Each row of the table corresponds to one of 12 films that contain silicon and gives its density of states near the Fermi level and work function. The values were calculated with BLYP using SIESTA 5.4.2. The geometries come from an earlier relaxation with PBEsol and were kept as they were for the present calculations.

```
crystal          crystal structure                     film  DOS within 0.2 eV of the Fermi level (states/eV per atom)  work function (eV)
IrSi2(111)                       –  10 Å, Si at the surface                                                      0.607                4.59
CoNiSi4(101)                P4/mmm                    9.2 Å                                                      0.220                4.54
CoSi2(110)                       –   8 Å, Si at the surface                                                      0.657                4.47
Ni2RuSi6(10-10)              P-3m1                   13.3 Å                                                      0.321                4.29
PtSi(001)                     Pnma                   11.8 Å                                                      0.281                4.28
Fe3Si(110)                   Fm-3m                    7.8 Å                                                      0.879                4.19
CoCuSi4(11-20)                R-3m                    3.9 Å                                                      0.385                4.01
HfTiSi4(010)                  Amm2                    3.6 Å                                                      0.973                3.82
VSi2(0001)                  P6_422                   10.5 Å                                                      0.622                3.56
MnCoSi(100)                   Pnma                    8.4 Å                                                      0.782                3.32
ZrTiSi2(010)                Pmc2_1                    5.1 Å                                                      1.174                3.28
ZrSi(001)                     Pnma                    5.3 Å                                                      1.022                3.26
```

Looking at the density of states near the Fermi level and the work function side by side, one tends to fall as the other rises: a higher density of states near the Fermi level mostly comes with a smaller work function. One departure from this trend is IrSi2(111): its density of states near the Fermi level of 0.607 states/eV per atom is higher than that of PtSi(001) (0.281 states/eV per atom), yet its work function, 4.59 eV, is larger than the 4.28 eV of PtSi(001). The work function is largest for IrSi2(111), with 4.59 eV, and smallest for ZrSi(001), with 3.26 eV.